**Shear moduli of crystals that contain cadmium**

We ran PET-OMat-S calculations in UPET for 9 crystals that contain cadmium. The table shows the resulting shear moduli. Unlike the other columns, the mean atomic mass follows directly from the formula.

| crystal | shear modulus (GPa) | mean atomic mass (u) |
|---|---|---|
| Sr3CdFe2O6 (C2/m) | 46.9 | 49 |
| Zn2Cd2SeS3 (P3m1) | 22.1 | 66 |
| Sr2CdP2 (Ibam) | 21.5 | 70 |
| MgZnCd2Se2S2 (Fmm2) | 19.6 | 67 |
| Zn5Cd2Te6S (R3m) | 17.4 | 96 |
| MgZnCd2Te4 (I-4) | 14.8 | 103 |
| Cd6Te2SeS3 (Cm) | 14.5 | 92 |
| CdAg2PbTeS3 (Cm) | 12.2 | 95 |
| Cs5Cd2As3 (I4/mmm) | 7.7 | 111 |

The mean atomic mass and the shear modulus mostly run against each other: a higher mean atomic mass usually means a lower shear modulus. Not all crystals follow this. Zn5Cd2Te6S has a higher mean atomic mass than Cd6Te2SeS3, 96 u against 92 u. Its shear modulus, 17.4 GPa, is still higher than the 14.5 GPa of Cd6Te2SeS3. A further case is MgZnCd2Te4 against CdAg2PbTeS3. With 103 u, MgZnCd2Te4's mean atomic mass is higher than the 95 u of CdAg2PbTeS3. Even so, MgZnCd2Te4's shear modulus of 14.8 GPa is higher than the 12.2 GPa of CdAg2PbTeS3. Across the table, the shear modulus ranges from 7.7 GPa for Cs5Cd2As3 to 46.9 GPa for Sr3CdFe2O6.